What follows is a table of 7 crystals of space group P-3m1 that contain phosphorus together with their maximum zone-centre phonon frequency without LO shift and band gap, each value calculated with PBEsol in SIESTA 5.4.2.

| crystal | max. phonon at Γ, no LO shift (cm⁻¹) | band gap (eV) |
|---|---|---|
| BaHg2P2 | 243.78 | 0.00 |
| BaCd2P2 | 261.71 | 0.81 |
| BaPb2P2 | 271.10 | 0.00 |
| BaMg2P2 | 304.66 | 1.15 |
| BaZn2P2 | 305.87 | 0.56 |
| Mg3P2 | 340.85 | 1.11 |
| HfCu2P2 | 364.72 | 0.00 |

With one element stepping down its group through BaZn2P2 0.56 eV, BaCd2P2 0.81 eV, BaHg2P2 0.00 eV, the band gap follows no single direction. Within this set of crystals, the maximum zone-centre phonon frequency without LO shift does not depend on the band gap in any evident manner. With PBEsol, the calculated band gaps tend to be smaller than the measured values.